Here we collect 8 point defects in crystals that contain aluminium. For each one the table gives the change in volume per atom, gap between filled and empty levels and distance to the site's neighbours, calculated with HSE06 using the unnamed code.

```
crystal	crystal structure	defect	change in volume (%)	gap between filled and empty levels (eV)	mean distance to neighbours (Å)
NbAlO4	C2/m	S-doped, cell of 48 atoms	2.52	4.092	2.1945
Al4Bi2O9	Pbam	Sb-doped, cell of 30 atoms	-0.53	4.014	2.1002
AlBiO3	R3c	12.5% Sb	0.54	3.925	2.3766
Sr3Al2O6	I4/mmm	S-doped, cell of 44 atoms	3.83	2.888	2.2181
Zn2AlCuTe4	I-42m	In-doped, cell of 40 atoms	1.02	2.008	2.7887
AlAs	zinc blende	12.5% Bi	4.38	1.330	2.6244
Zn3Al2Se6	R3	8.33% In	2.10	0.305	2.7563
AlAgS2	P3m1	5.56% Ge	0.36	0.000	2.5022
```

Among these crystals, S-doped NbAlO4 has the largest gap between filled and empty levels (4.092 eV) and AlAgS2 with 5.56% Ge the smallest (0.000 eV). If you compare pairs of crystals, the one with the larger gap between filled and empty levels mostly has the smaller distance to the site's neighbours. An example that breaks the pattern: In-doped Zn2AlCuTe4 (gap between filled and empty levels 2.008 eV, distance to the site's neighbours 2.7887 Å) and AlAgS2 with 5.56% Ge (gap between filled and empty levels 0.000 eV, distance to the site's neighbours 2.5022 Å). Although the gap between filled and empty levels of In-doped Zn2AlCuTe4 is larger, its distance to the site's neighbours is larger. The mean gap between filled and empty levels is 3.730 eV for the 4 crystals that contain oxygen and 0.911 eV for all others.